I ran r2SCAN+D3(BJ) calculations in VASP for 8 sheets that contain bromine, and the table collects their effective electron mass, mean nearest-neighbour distance and electron affinity.

| crystal | form | electron mass (mₑ) | mean nearest-neighbour distance (Å) | electron affinity (eV) |
|---|---|---|---|---|
| ZrBrN | 3 layers | 0.339 | 2.346 | 4.47 |
| NbSeSBr2 | single layer | 0.850 | 2.460 | 4.32 |
| AuBr | 4 layers | 0.682 | 2.477 | 3.56 |
| ZnCdBr2Cl2 | single layer | 0.409 | 2.556 | 3.34 |
| Bi2BrClO2 | single layer | 0.269 | 2.584 | 4.58 |
| InBr3 | 2 layers | 0.530 | 2.692 | 4.23 |
| Cd3Br4Cl2 | 2 layers | 0.359 | 2.710 | 3.85 |
| BiBr3 | 2 layers | 0.521 | 2.877 | 4.13 |

Mean nearest-neighbour distance ranges from 2.346 Å for ZrBrN up to 2.877 Å for BiBr3. Knowing the electron affinity of a crystal here tells you little about its mean nearest-neighbour distance.